## Data set on films that contain niobium, with work function and mean nearest-neighbour distance

For 10 films that contain niobium, work function and mean nearest-neighbour distance were calculated with PBEsol in Quantum ESPRESSO 7.5 and are given in the table.

| crystal | crystal structure | film | work function (eV) | mean nearest-neighbour distance (Å) |
|---|---|---|---|---|
| Nb6AsP5(010) | Imm2 | 10.1 Å | 4.62 | 2.4774 |
| TiNbRu2(110) | P4/mmm | 8.6 Å | 4.55 | 2.6021 |
| NbV2Si6(001) | C222 | 12.8 Å | 4.33 | 2.4823 |
| TiNbSiGe(100) | – | 7 Å, Nb at the surface | 4.21 | 2.4813 |
| TiNbC2(10-10) | R-3m | 4.5 Å | 4.19 | 2.0238 |
| TaNbB2(010) | Amm2 | 8.2 Å | 4.18 | 2.0733 |
| NbP2(100) | C2/m | 3.9 Å | 4.03 | 2.3119 |
| Nb3B2(100) | P4/mbm | 12.3 Å | 3.97 | 2.1673 |
| Hf2NbN3(001) | Immm | 4.7 Å | 3.78 | 2.1674 |
| TiNbN2(001) | I4_1/amd | 6.4 Å | 2.97 | 2.0683 |

In most pairs of crystals, the one with the larger mean nearest-neighbour distance also had the larger work function. The comparison of Hf2NbN3(001) with TiNbC2(10-10) ran the other way. With 2.1674 Å against 2.0238 Å, Hf2NbN3(001) had the larger mean nearest-neighbour distance, yet its work function of 3.78 eV was smaller than the 4.19 eV of TiNbC2(10-10).

The largest work function was found for Nb6AsP5(010), at 4.62 eV. The smallest work function was that of TiNbN2(001), at 2.97 eV. With a mean nearest-neighbour distance of 2.0733 Å, TaNbB2(010) was close to TiNbN2(001) at 2.0683 Å. In work function, however, the two stood apart, at 4.18 eV and 2.97 eV.